## Calculated maximum gap near the Fermi level and defect formation energy of point defects in crystals that contain zinc

We calculated the maximum gap near the Fermi level and defect formation energy of 12 point defects in crystals that contain zinc with PBEsol, using Quantum ESPRESSO 7.5, and the results are given below.

```
crystal     crystal structure                                                                         defect  max. gap near the Fermi level (eV)  defect formation energy (eV)
Mg2ZnO3                I4/mmm  Mg-on-Zn antisite, +0.75% biaxial strain in the (001) plane, cell of 30 atoms                                2.76                        -2.821
Mg5ZnO6                    Cm                                              Li interstitial, cell of 37 atoms                                2.59                         1.646
ZnS                       R3m                                      S vacancy (site 3 of 5), cell of 29 atoms                                2.10                         3.684
Mg3Zn2O5                 C2/m                            O vacancy (next to 2 Mg and 4 Zn), cell of 29 atoms                                1.99                         4.921
Zn4SeS3                  P3m1                                     Zn vacancy (site 4 of 4), cell of 31 atoms                                1.59                         3.183
Zn2SeS                  P-4m2    Se-on-S antisite, −0.8% biaxial strain in the (001) plane, cell of 32 atoms                                1.54                         0.325
Mg2Zn3CdO6               P3m1                                            Zn-on-Cd antisite, cell of 48 atoms                                1.42                        -0.586
ZnSnO3                    R32                                                   Sn vacancy, cell of 39 atoms                                1.22                         9.871
MgZnCd2O4                  Pm                                     Cd vacancy (site 2 of 2), cell of 31 atoms                                0.74                         4.806
Zn2GaCuS4               I-42m                                            Ga-on-Cu antisite, cell of 32 atoms                                0.49                         1.795
Zn3TeSeS                 P3m1                                            Te-on-Se antisite, cell of 24 atoms                                0.43                         0.686
Zn6TeSe3S2               P3m1                               Se-on-S antisite (site 2 of 2), cell of 36 atoms                                0.30                         0.210
```

The values showed no evident connection between maximum gap near the Fermi level and defect formation energy. Averaged over the 5 crystals that contain magnesium, the maximum gap near the Fermi level was 1.90 eV, compared with 1.10 eV for the others. The maximum gap near the Fermi level ranged from 0.30 eV for the Se-on-S antisite in Zn6TeSe3S2 to 2.76 eV for the Mg-on-Zn antisite in Mg2ZnO3. The defects carried no charge. Their energies assumed atoms were exchanged with the pure elements.